Tellurium vacancies in crystals that contain sulfur, calculated gap between filled and empty levels, defect formation energy and outward shift of the neighbours

The table lists the gap between filled and empty levels, defect formation energy and outward shift of the neighbours of 7 tellurium vacancies in crystals that contain sulfur. All values were calculated with PBE in the unnamed code.

| crystal | crystal structure | defect | gap between filled and empty levels (eV) | defect formation energy (eV) | mean outward shift of neighbours (Å) |
|---|---|---|---|---|---|
| Sc3BiTe3Se2S | – | Te vacancy (next to 3 Sc), sheet, cell of 19 atoms | 0.0 | 2.64 | 0.27 |
| Cu3TeS3Cl | Cm | Te vacancy, +0.5% biaxial strain in the (11-20) plane, cell of 31 atoms | 0.0 | 1.59 | −0.18 |
| Be3CdTe2S2 | R3m | Te vacancy (site 2 of 2), cell of 31 atoms | 0.3 | 4.21 | −0.08 |
| CdHgTeS | P-4m2 | Te vacancy (next to 4 Hg), cell of 31 atoms | 0.4 | 0.96 | −0.35 |
| Ga2TeS2 | I4_1md | Te vacancy, cell of 39 atoms | 1.0 | 2.01 | −0.34 |
| Zn4Cd2Te3S3 | Cm | Te vacancy (site 1 of 3), cell of 35 atoms | 1.1 | 2.32 | −0.07 |
| MgCd4Te4S | Cm | Te vacancy (site 2 of 4), cell of 29 atoms | 1.3 | 2.52 | −0.11 |

In most cases, where the outward shift of the neighbours is larger, the defect formation energy is higher. The Te vacancy in Sc3BiTe3Se2S goes against this. Its outward shift of the neighbours is larger than that of the Te vacancy in Be3CdTe2S2 (0.27 Å against −0.08 Å). Yet its defect formation energy is lower (2.64 eV against 4.21 eV). Top of the range in outward shift of the neighbours: the Te vacancy in Sc3BiTe3Se2S, 0.27 Å. Bottom: the Te vacancy in CdHgTeS, −0.35 Å. The defects are neutral. Their energies are for atoms exchanged with the pure elements.